For each of 7 crystals that contain rhodium, the table shows the maximum zone-centre phonon frequency without LO shift, elastic constant C33 and elastic constant C12. These figures were computed with PET-OMAD-S, using UPET 0.3.1.

| crystal | max. phonon at Γ, no LO shift (cm⁻¹) | C33 (GPa) | C12 (GPa) |
|---|---|---|---|
| RhRe (P4/mmm) | 139 | 498.68 | 137 |
| Ta2Rh (I4/mcm) | 308 | 355.26 | 194 |
| AlRh (NiAs type) | 370 | 304.08 | 100 |
| CaRh2Si2 (I4/mmm) | 412 | 182.92 | 95 |
| LaRh2Si2 (I4/mmm) | 351 | 167.42 | 113 |
| NaRhO2 (R-3m) | 511 | 151.96 | 98 |
| KRh2P2 (I4/mmm) | 374 | 51.99 | 70 |

The maximum zone-centre phonon frequency without LO shift is highest for NaRhO2, at 511 cm⁻¹, and lowest for RhRe, at 139 cm⁻¹. There is a broad trend in the table. A higher elastic constant C12 tends to go with a lower maximum zone-centre phonon frequency without LO shift, though not in every case. Not every crystal fits. NaRhO2 has the higher elastic constant C12 (98 GPa, against 70 GPa for KRh2P2) but the higher maximum zone-centre phonon frequency without LO shift (511 cm⁻¹, against 374 cm⁻¹).